### Crystals of three elements: calculated mean nearest-neighbour distance and minimum optical phonon frequency

The following table gives the mean nearest-neighbour distance and minimum optical phonon frequency of 13 crystals of three elements, as calculated with MACE-MPA-0 in MACE. Values of the mean atomic mass were taken from the chemical formula and did not come from the calculations.

```
crystal    structure  mean nearest-neighbour distance (Å)  min. optical phonon at Γ (cm⁻¹)  mean atomic mass (u)
Sc3InN4       I4/mmm                                 2.24                           165.69                 38.21
Al2TeO2       I4/mmm                                 2.20                           −78.13                 42.71
CaAg2O2     I4_1/amd                                 2.14                          −122.69                 57.56
ZrHf2O6         C222                                 1.96                           −35.05                 60.47
Al5NiW2       P4/mmm                                 2.64                            84.06                 70.16
TiAl2W          Pmmm                                 2.69                            71.50                 71.42
Ta2Al5Ru      P4/mmm                                 2.69                           −28.56                 74.73
InAgO           Cmme                                 2.17                           −55.53                 79.56
Zn2SbBr         R-3m                                 2.81                           −56.52                 83.11
W2Si3Ge         Amm2                                 2.61                           125.76                 87.43
Al2Co3Au3       Fmmm                                 2.71                           −50.03                102.71
WSiSn           Cmcm                                 2.69                            95.69                110.21
Eu3In4Pt4      I-43m                                 2.81                           −25.28                154.13
```

The values in the table gave no indication that the mean nearest-neighbour distance depended on the minimum optical phonon frequency in a systematic way. The crystals InAgO and Zn2SbBr had nearly the same minimum optical phonon frequency (−55.53 cm⁻¹ and −56.52 cm⁻¹) but clearly different values of mean nearest-neighbour distance (2.17 Å and 2.81 Å). Averaged over the 4 crystals that contain tungsten, the minimum optical phonon frequency was 94.25 cm⁻¹, compared with −31.79 cm⁻¹ for the remaining crystals. As was conventional, the table reported imaginary phonon frequencies as negative values. A structure with such a frequency was not stable in the form in which it was computed.